The table below lists the elastic constant C33, volume per atom and Debye temperature of 8 crystals that contain niobium, calculated with PET-MAD-S 1.6 in UPET 0.3.1.

```
crystal               C33 (GPa)  volume per atom (Å³)  elastic Debye temperature (K)
Ti2NbCN2 (I4/mmm)        565.96                  10.2                            775
TiNbC2 (P4/mmm)          572.92                  10.8                            793
Ta2NbWC4 (R3m)           414.65                  11.0                            497
ZrTaNb2N4 (P-6m2)        550.07                  11.0                            634
Nb4CN2 (I4/mmm)          380.91                  12.3                            514
TiNbAlC (P-6m2)          260.98                  14.1                            648
Ti3Nb2Al3 (P6_3/mcm)     178.57                  17.4                            433
NbAs (NiAs type)         242.92                  17.5                            362
```

The Debye temperature ranges from 362 K for NbAs to 793 K for TiNbC2. Crystals with a higher elastic constant C33 tend to have a higher Debye temperature as well, although the trend is not without exceptions.

Ta2NbWC4 and TiNbAlC go against this tendency. Ta2NbWC4 has the higher elastic constant C33 of the two (414.65 GPa against 260.98 GPa). Yet its Debye temperature is lower: 497 K against 648 K. Averaged over the 5 crystals that contain carbon, the Debye temperature is 645 K. The remaining crystals average 476 K.